**The calculated minimum direct gaps of a set of crystals that contain titanium**

Using mTASK in VASP, we calculated the minimum direct gaps of 9 crystals that contain titanium, and the results are collected in the table below. Before any of these values were calculated, the structures were relaxed using r2SCAN. The mean atomic mass in the table is not a calculated result, but follows directly from each formula.

| crystal | structure | mean atomic mass (u) | minimum direct gap (eV) |
|---|---|---|---|
| Ba2HfTiO6 | P4mm | 60 | 3.74 |
| Hf3TiO8 | P-43m | 59 | 4.67 |
| Ba2TiSnO6 | P4mm | 54 | 4.22 |
| Ba2ZrTiO6 | P4mm | 51 | 3.66 |
| LiTiAlPd | F-43m | 47 | 1.52 |
| TiS2 | rutile | 37 | 0.25 |
| TiO2 | rutile | 27 | 2.87 |
| TiSi2GeO8 | Pm | 25 | 2.43 |
| TiSi3O8 | C2/m | 22 | 2.99 |

Of all the crystals here, Hf3TiO8 has the largest minimum direct gap, at 4.67 eV, and TiS2 the smallest minimum direct gap, at 0.25 eV. As a loose trend, the mean atomic mass is higher in those crystals whose minimum direct gap is larger.

The comparison of TiSi3O8 with LiTiAlPd goes against the trend. With 2.99 eV to 1.52 eV, TiSi3O8 has the larger minimum direct gap, but with 22 u to 47 u, its mean atomic mass is the lower of the two. Averaged over the 3 crystals that contain barium, the minimum direct gap is 3.87 eV. For the others, it is 2.46 eV.